# Calculated band gap and mean nearest-neighbour distance for crystals of space group P4_2/mnm

The table lists the band gap and mean nearest-neighbour distance of 9 crystals of space group P4_2/mnm, calculated with rev-vdW-DF2 in VASP 6.6.1. Unlike the other columns, the mean atomic mass follows directly from the formula.

```
crystal,band gap (eV),mean atomic mass (u),mean nearest-neighbour distance (Å)
As,0.0,75,2.33
NbCl3O,2.4,43,2.19
MoO2,0.0,43,1.96
ZnO,0.8,41,1.96
P,0.0,31,2.08
VO2,0.0,28,1.92
TiO2,1.8,27,1.96
CO2,6.4,15,1.17
N,6.6,14,1.11
```

The largest mean nearest-neighbour distance is found for As and the smallest for N, with 2.33 Å and 1.11 Å. Where the mean atomic mass is higher, the mean nearest-neighbour distance is usually larger as well. MoO2 runs against this: its mean atomic mass is higher than that of P (43 u against 31 u), yet its mean nearest-neighbour distance is smaller (1.96 Å against 2.08 Å).